**Numerical results for films with (001) faces: surface energy, electron affinity and minimum direct gap**

The table lists the calculated surface energy, electron affinity and minimum direct gap of 13 films with (001) faces. All values were obtained with PBEsol in GPAW.

```
crystal	crystal structure	film	surface energy (J/m²)	electron affinity (eV)	minimum direct gap (eV)
Sr2PdO3(001)	Immm	12.7 Å	0.7	2.5	0.47
Na4SnS4(001)	P-42_1c	10.4 Å	0.4	3.8	2.11
MgO(001)	rock salt	12.6 Å	1.0	1.6	3.71
HfTiO4(001)	P2/c	7.6 Å	1.2	3.8	2.31
SnO2(001)	Pbcn	7.9 Å	1.6	6.6	0.74
NaBH4(001)	P4_2/nmc	11.6 Å	0.1	0.9	5.78
MgZn2O3(001)	Immm	13.5 Å	1.8	4.9	0.89
ZrO2(001)	rutile	4.8 Å	2.2	2.1	2.53
PbSe(001)	rock salt	15.4 Å	0.3	3.9	0.54
MgGeO3(001)	C2/m	12.5 Å	0.7	3.9	2.73
ZrTiO4(001)	C2/m	14.4 Å	1.3	3.7	2.83
TiCu4S4(001)	I-42m	5.2 Å	0.5	4.3	1.13
CaZnF4(001)	I4_1/a	8.2 Å	0.5	3.2	5.05
```

The surface energy ranges from 0.1 J/m² for NaBH4(001) to 2.2 J/m² for ZrO2(001). The electron affinity and the surface energy appear unrelated in these data. The mean surface energy is 1.3 J/m² among the 8 crystals that contain oxygen and 0.4 J/m² among the others.